## Films with (0001) faces compared by minimum direct gap, electron affinity and mean nearest-neighbour distance

Values: minimum direct gap, electron affinity and mean nearest-neighbour distance of 9 films with (0001) faces, obtained from PBEsol calculations run in VASP 6.6.1.

| crystal | crystal structure | film | minimum direct gap (eV) | electron affinity (eV) | mean nearest-neighbour distance (Å) |
|---|---|---|---|---|---|
| SiO2(0001) | P3_121 | 7.3 Å | 3.61 | 4.920 | 1.588 |
| Te(0001) | P3_121 | 5.9 Å | 0.96 | 4.904 | 3.031 |
| In2O3(0001) | R-3c | 4.9 Å | 1.21 | 4.445 | 2.032 |
| Si2SeO3(0001) | – | 7 Å, Se at the surface | 2.34 | 4.117 | 1.696 |
| CaMg2Bi2(0001) | P-3m1 | 15.2 Å | 0.60 | 3.204 | 2.944 |
| AlGaO3(0001) | R-3 | 8.8 Å | 3.70 | 2.962 | 1.855 |
| Sr3GaN3(0001) | P6_3/m | 13.4 Å | 0.75 | 2.854 | 2.183 |
| YbMg2Sb2(0001) | P-3m1 | 14.8 Å | 1.59 | 2.820 | 2.873 |
| Na3Sb(0001) | P6_3/mmc | 18.9 Å | 0.52 | 2.314 | 3.095 |

AlGaO3(0001) has the largest minimum direct gap in the table, 3.70 eV, and Na3Sb(0001) the smallest, 0.52 eV. In most pairs of crystals, the one with the larger minimum direct gap has the smaller mean nearest-neighbour distance.

Compare Te(0001) and CaMg2Bi2(0001): the minimum direct gap is 0.96 eV against 0.60 eV, so larger for Te(0001), but the mean nearest-neighbour distance of Te(0001), 3.031 Å, is larger than the 2.944 Å of CaMg2Bi2(0001). Averaged over the 4 crystals that contain oxygen, the minimum direct gap is 2.71 eV, against 0.88 eV for the remainder.